## Exercise: band gap, lattice parameter c and mean nearest-neighbour distance of crystals of space group Pmc2_1

This exercise uses calculated data for 9 crystals of space group Pmc2_1. The table gives band gap, lattice parameter c and mean nearest-neighbour distance, obtained with WC in SIESTA 5.4.2.

| crystal | band gap (eV) | c (Å) | mean nearest-neighbour distance (Å) |
|---|---|---|---|
| MgZnO2 | 2.025 | 5.14 | 1.974 |
| FeNiB2 | 0.000 | 5.21 | 1.960 |
| FeCoB2 | 0.000 | 5.22 | 1.962 |
| Ni2SiGe | 0.000 | 5.28 | 2.308 |
| Zn3MoN4 | 0.384 | 5.35 | 1.887 |
| FePtB2 | 0.000 | 5.62 | 1.991 |
| WMoN2 | 0.000 | 5.68 | 2.153 |
| Pt2SiGe | 0.000 | 5.71 | 2.452 |
| AlGaAsP | 1.329 | 6.49 | 2.398 |

There is a general trend between the mean nearest-neighbour distance and the lattice parameter c. It is not strict, but a larger mean nearest-neighbour distance mostly means a larger lattice parameter c. An exception to the trend: MgZnO2 has a larger mean nearest-neighbour distance than Zn3MoN4 (1.974 Å against 1.887 Å), but a smaller lattice parameter c (5.14 Å against 5.35 Å). Keep in mind that WC tends to give band gaps below the measured values.